The volume per atom and effective hole mass of crystals that contain tin, calculated

Listed below are 7 crystals that contain tin with their volume per atom and effective hole mass. All values were calculated with PBE+D3(BJ), using VASP.

```
crystal     structure  volume per atom (Å³)  hole mass (mₑ)
MgSnO2           Imma                  16.4             0.5
Zr2PtSnS8        C2/m                  21.1             0.5
HfSn4Se2S8       P3m1                  23.0             0.6
MgSnO2         P4/nmm                  14.4             0.7
Sn2SeS3            Pm                  23.3             0.7
SnSeS              Pm                  24.1             0.9
SiSn3Se6S2      P-3m1                  23.6             1.9
```

A larger effective hole mass tends to go with a larger volume per atom, though not in every case. MgSnO2 (P4/nmm) goes against this. Its effective hole mass is larger than that of Zr2PtSnS8 (0.7 mₑ against 0.5 mₑ), yet its volume per atom is smaller (14.4 Å³ against 21.1 Å³). Among the crystals, the 4 that contain selenium average 1.0 mₑ in effective hole mass. The others average 0.6 mₑ.